## Defect formation energy and maximum shift of a host atom of point defects in crystals that contain carbon

Using MACE at the MACE-MPA-0 level, we obtained the defect formation energy and maximum shift of a host atom of 8 point defects in crystals that contain carbon, as listed below.

| crystal | crystal structure | defect | defect formation energy (eV) | max. shift of a host atom (Å) |
|---|---|---|---|---|
| Ga2CS | R3m | H interstitial, cell of 29 atoms | -0.2 | 0.81 |
| KAgMo2C2 | P-6m2 | Ag-on-C antisite, cell of 24 atoms | 2.7 | 0.39 |
| VSi3C4 | P3m1 | C vacancy (site 2 of 4), cell of 31 atoms | 1.8 | 0.27 |
| Zr3HfCN3 | R3m | N interstitial, cell of 33 atoms | 2.2 | 0.44 |
| Si4SnC5 | R3m | Si-on-Sn antisite, cell of 40 atoms | -2.6 | 0.25 |
| Si5C | C2/m | Si vacancy (site 3 of 5), cell of 23 atoms | 1.9 | 0.39 |
| SiC | Cm | C vacancy (next to 3 C), cell of 29 atoms | 1.3 | 0.84 |
| MoSi4C5 | P3m1 | C vacancy (site 5 of 5), cell of 39 atoms | 0.8 | 0.23 |

Of all entries, the C vacancy in SiC has the largest maximum shift of a host atom (0.84 Å) and the C vacancy in MoSi4C5 the smallest (0.23 Å). Comparing the maximum shift of a host atom with the defect formation energy across the table reveals no clear trend. Here, the defects carry no charge, and the energies refer to exchange of atoms with the pure elements.